**Values of distance to the site's neighbours and change in volume per atom in point defects in crystals that contain sulfur**

The table lists the distance to the site's neighbours and change in volume per atom of 12 point defects in crystals that contain sulfur, calculated with PBE+D3(BJ) in VASP.

| crystal | crystal structure | defect | mean distance to neighbours (Å) | change in volume (%) |
|---|---|---|---|---|
| Pd3P2S8 | P-3m1 | Si-doped, cell of 26 atoms | 2.1384 | -2.2 |
| ZrHfSe2S2 | P3m1 | N-doped, +1% biaxial strain in the (0001) plane, cell of 24 atoms | 2.0689 | -1.5 |
| ZrSnSe3S | Cm | Hf-doped, cell of 36 atoms | 2.6301 | 0.0 |
| Sn2Se3S | P2/m | 12.5% Sb | 2.7069 | 0.0 |
| TaMoS4 | P-6m2 | Br-doped, cell of 24 atoms | 2.5967 | 0.0 |
| NbWSe2S2 | P-6m2 | 12.5% Br | 2.6438 | 0.4 |
| Ga3InSe2S2 | P3m1 | 8.33% Ge | 2.5888 | 0.6 |
| NbWSe3S | P3m1 | 8.33% Bi | 2.9562 | 1.0 |
| WMoTe2S2 | P3m1 | 16.7% In | 2.9295 | 1.1 |
| TiSnS4 | P-3m1 | In-doped, cell of 24 atoms | 2.6017 | 1.2 |
| Hf4Se7S | Cm | Te-doped, cell of 24 atoms | 2.8758 | 1.6 |
| ZrHf3Se5S3 | P3m1 | Bi-doped, cell of 36 atoms | 2.8144 | 1.8 |

Among the crystals listed, Bi-doped ZrHf3Se5S3 has the largest change in volume per atom, at 1.8 %, and Si-doped Pd3P2S8 the smallest change in volume per atom, at -2.2 %. In most pairs of crystals, the one whose change in volume per atom is larger also has the larger distance to the site's neighbours. Take Ga3InSe2S2 with 8.33% Ge and Hf-doped ZrSnSe3S. The change in volume per atom of Ga3InSe2S2 with 8.33% Ge is larger, 0.6 % against 0.0 %, but its distance to the site's neighbours, 2.5888 Å, is smaller than that of Hf-doped ZrSnSe3S, 2.6301 Å.